## Calculated maximum gap near the Fermi level and distance to the site's neighbours for point defects in crystals that contain cadmium

For 9 point defects in crystals that contain cadmium we have calculated the maximum gap near the Fermi level and distance to the site's neighbours with LDA, and the runs were done in VASP. The results are tabulated below.

```
crystal,crystal structure,defect,max. gap near the Fermi level (eV),mean distance to neighbours (Å)
Cd4Te2SeS,Pmm2,6.25% Ag,0.27,2.618
Cd4Se3S,Cm,16.7% As,0.33,2.553
Cd4PbSe5,Imm2,25% Al,0.33,2.418
ZnCdSeS,P3m1,"Cl-doped, −1.5% biaxial strain in the (0001) plane, cell of 36 atoms",0.36,2.598
CdSe,zinc blende,"P-doped, cell of 32 atoms",0.40,2.458
ZnCdSe2,R3m,"Hg-doped, cell of 28 atoms",0.46,2.644
CdTe,zinc blende,"Zn-doped, cell of 32 atoms",0.66,2.623
Mg6ZnCdSe8,Cmmm,"Na-doped, cell of 32 atoms",0.77,2.811
MgZn2CdO4,Pmm2,"Ga-doped, −3% biaxial strain in the (100) plane, cell of 32 atoms",0.90,1.861
```

Distance to the site's neighbours and maximum gap near the Fermi level do not appear to be connected in any clear way across these crystals. The distance to the site's neighbours is largest for Na-doped Mg6ZnCdSe8 (2.811 Å) and smallest for Ga-doped MgZn2CdO4 (1.861 Å).